### Computed values of reflectance at 589 nm and refractive index at 193 nm for crystals that contain gallium

For 6 crystals that contain gallium, the reflectance at 589 nm and refractive index at 193 nm were obtained from SCAN calculations carried out with VASP, and the results are collected in the following table. Before the calculations, the structures were relaxed with r2SCAN. The mean atomic mass given in the table is derived from the composition rather than from the calculations.

\begin{tabular}{lrrrr}
\hline
crystal & structure & mean atomic mass (u) & reflectance at 589 nm (\%) & refractive index at 193 nm \\
\hline
GaCd2AgO4 & I-42m & 58.3 & 13.56 & 1.911 \\
GaCd2AgO4 & Ama2 & 58.3 & 12.13 & 1.865 \\
AgGaS2 & I4/mcm & 60.4 & 24.31 & 2.229 \\
Ga2InAgS4 & I4/m & 61.3 & 24.40 & 1.913 \\
GaInS2 & I4/mcm & 62.2 & 20.35 & 1.858 \\
GaIr & Pnma & 131.0 & 52.90 & 2.478 \\
\hline
\end{tabular}

A higher refractive index at 193 nm is usually accompanied by a higher reflectance at 589 nm in this table. Not every pair follows the trend. GaCd2AgO4 (I-42m), whose refractive index at 193 nm is higher than that of GaInS2 (1.911 versus 1.858), has a reflectance at 589 nm of 13.56 %, which is lower than the 20.35 % found for GaInS2.